### Results of a calculation of Young's modulus, maximum zone-centre phonon frequency without LO shift and bulk modulus for crystals that contain aluminium

We calculated the Young's modulus, maximum zone-centre phonon frequency without LO shift and bulk modulus of 15 crystals that contain aluminium with PET-OMat-S as implemented in UPET 0.3.1, and the table that follows reports the values obtained.

```
crystal         structure  Young's modulus (GPa)  max. phonon at Γ, no LO shift (cm⁻¹)  bulk modulus (GPa)
AlInB2N4               Pm                    203                                  1135                 176
YScAlN3              Cmmm                    295                                   742                 160
Sc4AlN5              R-3m                    339                                   667                 199
ZrTaAlC            P6_3mc                    245                                   631                 148
Hf6AlSiC4           P-6m2                    283                                   626                 168
AlIn2BAs4            P3m1                     72                                   569                  61
AlCoRu               Cmcm                    163                                   397                 182
AlGa2In3P6             C2                     95                                   396                  68
Al4SbAs2P            Amm2                     89                                   380                  63
CaLiAlAs2            Pmmm                     33                                   377                  35
Al3Ga3BiAs5          P3m1                     81                                   361                  56
MnAl3          Cu3Au type                    152                                   357                 106
LiAlCo4Se8          F-43m                     70                                   326                  71
Ti2AlPt2P             R3m                    132                                   320                 138
AlNiCu       half-Heusler                     33                                   288                 114
```

The Young's modulus and the maximum zone-centre phonon frequency without LO shift broadly rise together: crystals whose Young's modulus is higher usually also have a higher maximum zone-centre phonon frequency without LO shift. Not all crystals follow the trend, as MnAl3 and AlIn2BAs4 show. The Young's modulus is higher for MnAl3 (152 GPa versus 72 GPa), but the maximum zone-centre phonon frequency without LO shift of MnAl3, 357 cm⁻¹, is lower than that of AlIn2BAs4, 569 cm⁻¹. The maximum zone-centre phonon frequency without LO shift of AlInB2N4, 1135 cm⁻¹, is the highest in the set, whereas that of AlNiCu, 288 cm⁻¹, is the lowest.

Whether every one of these crystals can be made is not something these calculations reveal, and some of them exist only on paper.